## Calculated mean nearest-neighbour distance and band gap for films that contain arsenic

The following table gathers the mean nearest-neighbour distance and band gap of 17 films that contain arsenic. All values come from calculations with PBEsol, carried out in Quantum ESPRESSO.

```
crystal,crystal structure,film,mean nearest-neighbour distance (Å),band gap (eV)
SnAs(001),rock salt,11.4 Å,2.78,0.00
SrCd2As2(0001),P-3m1,14.7 Å,2.76,0.19
BaCr2As2(101),I4/mmm,11.5 Å,2.59,0.00
TaAs(11-20),WC type,8.4 Å,2.58,0.00
SrRu2As2(100),I4/mmm,6.3 Å,2.56,0.00
GaIn2SbAs2(010),Imm2,12.9 Å,2.55,0.52
NbAs(110),I4_1md,3.6 Å,2.54,0.00
TiAs(11-20),NiAs type,7.2 Å,2.50,0.00
Nb2AsP(010),Imm2,5.1 Å,2.50,0.00
AlInAs2(100),Pmn2_1,4.2 Å,2.46,1.63
ZrCuSiAs(100),P4/nmm,3.6 Å,2.45,0.00
BaCoNiAs2(100),I-4m2,5.9 Å,2.45,0.00
NbMnAs2(11-20),P-3m1,5.1 Å,2.44,0.00
Ga5As4P(11-20),R3m,4.0 Å,2.37,1.57
MnAs(001),Pnma,8.9 Å,2.36,0.00
AlGa2AsP2(010),Cm,7.8 Å,2.35,1.09
CoNiAs2(11-20),–,"7 Å, Co at the surface",2.30,0.00
```

The mean nearest-neighbour distance ranges from 2.30 Å for CoNiAs2(11-20) up to 2.78 Å for SnAs(001). The band gap does not appear to follow the mean nearest-neighbour distance in any clear way across this table. A similar mean nearest-neighbour distance does not guarantee a similar band gap. For MnAs(001) and AlGa2AsP2(010) the mean nearest-neighbour distance is 2.36 Å and 2.35 Å, but the band gap is 0.00 eV and 1.09 eV.